### Calculated change in volume per atom and distance to the site's neighbours of point defects in crystals that contain magnesium

Using UPET 0.3.1 with PET-OMat-S, the change in volume per atom and distance to the site's neighbours were calculated for 12 point defects in crystals that contain magnesium, and the results are gathered in the table.

```
crystal,crystal structure,defect,change in volume (%),mean distance to neighbours (Å)
MgZn3O4,Cm,"Sn-doped, cell of 48 atoms",2.038,2.234
MgCd2Te2Se,P3m1,"Cl-doped, cell of 24 atoms",1.829,2.947
MgAlInO4,R3m,"Fe-doped, cell of 28 atoms",0.813,2.038
Mg2VO4,spinel,"Fe-doped, cell of 28 atoms",0.382,1.933
MgMn2O4,I4_1/a,12.5% N,-0.425,1.973
Mg2SiO4,P-3m1,"B-doped, cell of 42 atoms",-1.014,1.526
MgCuP,Pnma,"Ni-doped, cell of 24 atoms",-1.154,2.399
Mg3Se2S,Imm2,"Cu-doped, cell of 30 atoms",-1.179,2.434
LiMg7,P-6m2,"Ag-doped, cell of 32 atoms",-1.506,3.117
BaMg2Bi2,P-3m1,"La-doped, cell of 30 atoms",-1.758,3.432
Mg3ZnSn2O8,R-3m,"Ge-doped, cell of 28 atoms",-2.473,1.825
MgCuSi,P-62m,16.7% Mn,-3.703,2.905
```

No obvious connection between the change in volume per atom and the distance to the site's neighbours emerges from these values. The change in volume per atom spans from −3.703 % for MgCuSi with 16.7% Mn up to 2.038 % for Sn-doped MgZn3O4.